Effective electron mass and effective hole mass of crystals of space group Cm that contain sulfur

Calculations with r2SCAN in GPAW gave the effective electron mass and effective hole mass listed here for 18 crystals of space group Cm that contain sulfur.

\begin{tabular}{lrr}
\hline
crystal & electron mass (mₑ) & hole mass (mₑ) \\
\hline
ZrSi2SnSO7 & 0.6 & 1.371 \\
ZnCd5SeS5 & 0.2 & 0.415 \\
Tl3AsSe2S & 0.4 & 0.423 \\
MgZrS3 & 0.6 & 1.315 \\
Zn4SeS3 & 0.2 & 0.396 \\
CaMg2CdS4 & 0.3 & 1.646 \\
CdHgS2 & 0.1 & 0.240 \\
Zn2Cd3Se2S3 & 0.1 & 0.329 \\
Zn3SeS2 & 0.2 & 0.441 \\
ZnCd3S4 & 0.2 & 0.426 \\
Cd6SeS5 & 0.1 & 0.406 \\
NaLiY2S4 & 0.5 & 0.603 \\
Cd3Se2S & 0.1 & 0.327 \\
Zn5Se2S3 & 0.2 & 0.356 \\
MgZn2CdSeS3 & 0.2 & 0.482 \\
Cd5HgSeS5 & 0.1 & 0.343 \\
Zn4TeSe2S & 0.1 & 0.304 \\
NaGaHg2Se3S & 0.1 & 0.310 \\
\hline
\end{tabular}

CaMg2CdS4 has the largest effective hole mass, 1.646 mₑ, while CdHgS2 has the smallest, 0.240 mₑ. The effective hole mass and the effective electron mass tend to rise together: a larger effective hole mass usually goes with a larger effective electron mass. MgZn2CdSeS3 departs from this pattern relative to Tl3AsSe2S. Its effective hole mass is larger, 0.482 mₑ against 0.423 mₑ, while its effective electron mass is smaller, 0.2 mₑ against 0.4 mₑ. The mean effective hole mass is 1.148 mₑ for the 3 crystals that contain magnesium and 0.446 mₑ for the others.